**Table of defect formation energy and gap between filled and empty levels for cadmium interstitials**

The following table gives calculated values of defect formation energy and gap between filled and empty levels for 14 cadmium interstitials. All calculations used r2SCAN and were run in VASP 6.6.1.

```
crystal      crystal structure                             defect  defect formation energy (eV)  gap between filled and empty levels (eV)
Mg2ZnCdO4                   Pm  Cd interstitial, cell of 33 atoms                          3.25                                      1.09
Cd5HgSe3S3                P3m1  Cd interstitial, cell of 37 atoms                          0.72                                      0.94
Cd5HgSe5S                   R3  Cd interstitial, cell of 25 atoms                          0.60                                      0.90
ZnCdSe2                    R3m  Cd interstitial, cell of 29 atoms                          2.31                                      0.81
CdSe               zinc blende  Cd interstitial, cell of 33 atoms                          3.92                                      0.66
Cd5Hg2Te6Se               Imm2  Cd interstitial, cell of 29 atoms                          1.16                                      0.48
Zn2CdO3                 Cmc2_1  Cd interstitial, cell of 25 atoms                          3.46                                      0.46
CdTe                  wurtzite  Cd interstitial, cell of 37 atoms                          1.60                                      0.39
MgZnCdTe3                 P3m1  Cd interstitial, cell of 25 atoms                          2.26                                      0.22
CdS                   wurtzite  Cd interstitial, cell of 37 atoms                          2.59                                      0.00
CdAs2                   I4_122  Cd interstitial, cell of 25 atoms                          1.69                                      0.00
Cd2TeSe                  P-4m2  Cd interstitial, cell of 33 atoms                          2.30                                      0.00
Cd6TeSe3S2                  Pm  Cd interstitial, cell of 25 atoms                          2.59                                      0.00
Cd2SnO4                   Pbam  Cd interstitial, cell of 29 atoms                          4.42                                      0.00
```

No clear trend connects the gap between filled and empty levels with the defect formation energy for these crystals. Split the table into the 3 crystals that contain mercury and the rest. The mean defect formation energy is 0.83 eV for the first group and 2.76 eV for the second.

The defects carry no charge. Atoms added or removed are exchanged with the pure elements.